This page collects the calculated formation energy, mean nearest-neighbour distance and maximum zone-centre phonon frequency without LO shift of 12 crystals that contain carbon, obtained with PET-MAD-S 1.6 in UPET.

```
crystal     structure  formation energy (eV/atom)  mean nearest-neighbour distance (Å)  max. phonon at Γ, no LO shift (cm⁻¹)
Si5PbC6          P3m1                      0.1184                                 1.91                                900.37
Zr2Si3Ge4C        R3m                      0.2432                                 2.30                                740.63
NbAlC          P4/nmm                     -0.3566                                 2.03                                733.27
Nb2MoCN2         P3m1                     -0.9024                                 2.21                                675.52
Nb2V3C5        I4/mmm                     -0.5739                                 2.10                                666.33
Hf2TiC3          Cmmm                     -1.0639                                 2.24                                656.44
Ga5Tl3C6           Pm                      0.9631                                 2.06                                655.11
Ta2NbWC4          R3m                     -0.4885                                 2.21                                641.57
Ti2Ta3C5       I4/mmm                     -0.8928                                 2.17                                641.01
HfMoC            P3m1                     -0.5251                                 2.18                                605.46
MoC           WC type                     -0.1952                                 2.19                                542.30
Na6CS            Pmmm                      0.0400                                 2.58                                343.66
```

The mean nearest-neighbour distance says little about the formation energy in this set of crystals.